Table of volume per atom and formation energy for crystals that contain selenium

The table lists the volume per atom and formation energy of 14 crystals that contain selenium, calculated with PET-MAD-S 1.6 in UPET 0.3.1. Mean atomic mass: computed from the formula, independent of the calculations.

```
crystal              mean atomic mass (u)  volume per atom (Å³)  formation energy (eV/atom)
Zn4PtTe4Se (P4mm)                   104.6                  24.1                      -0.102
Ta2Se5 (I4/mmm)                     108.1                  39.0                      -0.297
MgSn4Te4Se (I4mm)                   108.9                  30.5                      -0.431
Sn2Pb3Te3Se2 (I4mm)                 140.0                  32.1                      -0.458
HgCdSe2 (Cm)                        117.7                  29.3                      -0.509
ZnSe (rock salt)                     72.2                  18.8                      -0.546
Pb3Te2Se (P-3m1)                    159.3                  33.3                      -0.573
YGaH2Se2 (Pmm2)                      53.1                  15.5                      -0.610
Pb3TeSe2 (Immm)                     151.2                  31.5                      -0.615
Cd4TeSe3 (Pmm2)                     101.8                  30.4                      -0.710
Cd3SeS2 (I4/mmm)                     80.1                  21.1                      -0.713
Cd3Se2S (Imm2)                       87.9                  27.6                      -0.783
Zn4TeSe2S (Pm)                       72.4                  23.3                      -0.799
LuCuSeS (I4_1md)                     87.4                  20.1                      -1.338
```

The volume per atom is largest for Ta2Se5 and smallest for YGaH2Se2, at 39.0 Å³ and 15.5 Å³ respectively. A larger volume per atom mostly goes with a higher mean atomic mass in these crystals. A deviation: Ta2Se5 has volume per atom 39.0 Å³ and mean atomic mass 108.1 u, while Pb3TeSe2 has volume per atom 31.5 Å³ and mean atomic mass 151.2 u. Although the volume per atom of Ta2Se5 is larger, its mean atomic mass is lower. Crystals that contain lead (3 in the table) average 32.3 Å³ in volume per atom, against 25.4 Å³ for the others.